**Crystals that contain strontium: Debye temperature, Poisson's ratio, mean nearest-neighbour distance and Young's modulus**

Below are the Debye temperature, Poisson's ratio, mean nearest-neighbour distance and Young's modulus of 17 crystals that contain strontium. All values come from PET-OMAD-S calculations run in UPET.

```
crystal               elastic Debye temperature (K)  Poisson's ratio  mean nearest-neighbour distance (Å)  Young's modulus (GPa)
Sr2Ca (C2/c)                                  153.0           0.2777                                4.016                     18
SrCa2 (C2/c)                                  178.8           0.2874                                3.923                     20
SrCl2 (Pnnm)                                  196.2           0.3548                                2.866                     26
BaSr3Cl8 (Pm-3m)                              217.4           0.3364                                3.015                     35
SrPb3 (Cu3Au type)                            137.2           0.3112                                3.496                     42
SrGa4 (Fmmm)                                  197.7           0.3644                                2.712                     42
Sr2H2BrCl (P4mm)                              278.1           0.2613                                2.671                     53
SrSn3Te4 (Pm-3m)                              194.5           0.2814                                3.191                     55
Sr3Zn6Sb3As2P (P31m)                          224.4           0.3255                                2.660                     56
Sr2Nb2O7 (C2/m)                               310.8           0.3690                                1.963                     64
SrGa2 (P6/mmm)                                261.9           0.2216                                2.791                     66
BaSrCd4As4 (C2/m)                             234.6           0.2650                                2.809                     69
Sr2BrN (R-3m)                                 285.5           0.2483                                2.758                     72
SrCa4S5 (R-3m)                                417.7           0.2333                                2.840                     94
SrAl2As2 (P6_3/mmc)                           358.4           0.2158                                2.645                     96
Sr3BiN (Pm-3m)                                292.9           0.1623                                2.799                     99
Sr4SeO3 (Pm-3m)                               367.1           0.2176                                2.749                    109
```

Across the table, the mean nearest-neighbour distance tends to be smaller in crystals whose Debye temperature is higher. The tendency does not hold for SrCa4S5 and Sr3Zn6Sb3As2P. Although the Debye temperature of SrCa4S5, 417.7 K, is higher than that of Sr3Zn6Sb3As2P, 224.4 K, its mean nearest-neighbour distance of 2.840 Å is larger than the 2.660 Å of Sr3Zn6Sb3As2P. At 4.016 Å, the mean nearest-neighbour distance of Sr2Ca is the largest in the table. The smallest is that of Sr2Nb2O7, at 1.963 Å.